The table below lists the electron affinity and minimum direct gap of 18 films with (100) faces, all calculated with r2SCAN in VASP.

\begin{tabular}{lrrrr}
\hline
crystal & crystal structure & film & electron affinity (eV) & minimum direct gap (eV) \\
\hline
SiO2(100) & rutile & 8.4 Å & 3.527 & 5.571 \\
SrHfO3(100) & Pnma & 5.8 Å & 1.441 & 3.731 \\
SiGeO4(100) & Cmmm & 9.1 Å & 4.860 & 3.317 \\
NaNO2(100) & Imm2 & 8.9 Å & 3.097 & 2.761 \\
GeO2(100) & Pbcn & 6.5 Å & 6.229 & 2.741 \\
GaAlN2(100) & P-4m2 & 11.0 Å & 3.348 & 2.682 \\
Zn4TeSe2S(100) & I-42m & 5.7 Å & 3.562 & 2.532 \\
Al2InP3(100) & Imm2 & 7.9 Å & 4.060 & 2.052 \\
InTlS2(100) & I4/mcm & 7.7 Å & 4.625 & 1.722 \\
Si3Sn(100) & Pmn2\_1 & 6.0 Å, H-capped & 3.301 & 1.642 \\
CdAg2SiS4(100) & I-42m & 11.0 Å & 4.920 & 1.605 \\
ZnCdHgTe3(100) & Imm2 & 6.7 Å & 3.817 & 1.457 \\
SiGe(100) & Ama2 & 7.8 Å, H-capped & 3.321 & 1.388 \\
In3As2P(100) & Imm2 & 8.5 Å & 3.939 & 1.307 \\
Pb2SeS(100) & P4/nmm & 6.4 Å & 3.829 & 1.302 \\
CdBiS2Br(100) & C2/m & 19.9 Å & 4.145 & 1.116 \\
GaTlSe2(100) & I4/mcm & 11.9 Å & 4.961 & 1.044 \\
Ba2Sr2P2O(100) & I4/mmm & 9.6 Å & 1.326 & 0.937 \\
\hline
\end{tabular}

Knowing the minimum direct gap of a crystal here tells us little about its electron affinity, since the two do not appear to be related in any clear way. For the 3 crystals that contain germanium, the electron affinity averages 4.803 eV. The other crystals in the table average 3.593 eV.